## Calculated minimum optical phonon frequency, birefringence and mean nearest-neighbour distance for crystals that contain nitrogen

The 6 crystals that contain nitrogen in this table are compared by minimum optical phonon frequency, birefringence and mean nearest-neighbour distance. The calculations used PBEsol and were run in Quantum ESPRESSO.

\begin{tabular}{lrrr}
\hline
crystal & min. optical phonon at Γ (cm⁻¹) & birefringence, extraordinary less ordinary index & mean nearest-neighbour distance (Å) \\
\hline
HfZnN2 (R-3m) & 56 & -0.30 & 2.207 \\
MgSiN2 (R-3m) & 281 & -0.07 & 1.985 \\
Sc2AlGaN4 (P3m1) & 102 & 0.01 & 1.975 \\
ScAl2InN4 (I-4) & 185 & -0.05 & 1.958 \\
CaBe2N2 (P-3m1) & 260 & 0.14 & 1.878 \\
Cs2LiIrC6N6 (Fm-3m) & -54 & 0.00 & 1.617 \\
\hline
\end{tabular}

With some exceptions, the crystals with higher birefringences are those with smaller mean nearest-neighbour distances. Compare Sc2AlGaN4 (birefringence 0.01, mean nearest-neighbour distance 1.975 Å) with ScAl2InN4 (birefringence -0.05, mean nearest-neighbour distance 1.958 Å). The birefringence is higher for Sc2AlGaN4, but the mean nearest-neighbour distance is larger, contrary to the tendency. No crystal in the table exceeds the mean nearest-neighbour distance of HfZnN2, which is 2.207 Å, and none falls below that of Cs2LiIrC6N6, which is 1.617 Å.

Frequencies listed as negative are imaginary. Their presence means that the structure, as given, is not stable.